## Point defects in crystals that contain hafnium: maximum shift of a host atom, density of states near the Fermi level and defect formation energy

The table below gives the maximum shift of a host atom, density of states near the Fermi level and defect formation energy of 7 point defects in crystals that contain hafnium, calculated with PBE in VASP.

```
crystal    crystal structure                                           defect  max. shift of a host atom (Å)  DOS within 0.4 eV of the Fermi level (states/eV per atom)  defect formation energy (eV)
Hf4C3N                  R-3m  N-on-C antisite (site 2 of 2), cell of 32 atoms                          0.020                                                       0.18                         -1.78
ZrHfH4                  C2/m              Hf-on-Zr antisite, cell of 24 atoms                          0.027                                                       0.22                          0.27
Hf2S                P6_3/mmc                 O interstitial, cell of 25 atoms                          0.079                                                       0.43                         -4.87
ZrHf5N6                P-3m1       Hf vacancy (site 1 of 3), cell of 35 atoms                          0.089                                                       0.27                          1.91
Hf10CuSn7              P-31m      Hf vacancy (14-fold site), cell of 35 atoms                          0.122                                                       0.61                          2.00
HfZn2            cubic Laves              Zn-on-Hf antisite, cell of 24 atoms                          0.122                                                       0.71                          0.67
Hf5Al2C3                R-3m               C-on-Al antisite, cell of 30 atoms                          0.129                                                       0.32                          2.97
```

The defect formation energy runs from -4.87 eV for the O interstitial in Hf2S up to 2.97 eV for the C-on-Al antisite in Hf5Al2C3. A larger maximum shift of a host atom usually goes with a higher defect formation energy in this table. This is a tendency, and it has exceptions. The O interstitial in Hf2S and the N-on-C antisite in Hf4C3N run against this: the O interstitial in Hf2S has the larger maximum shift of a host atom (0.079 Å against 0.020 Å), yet its defect formation energy is lower (-4.87 eV against -1.78 eV). For the defects, two conventions apply: they are neutral, and their energies are for exchange of atoms with the pure elements.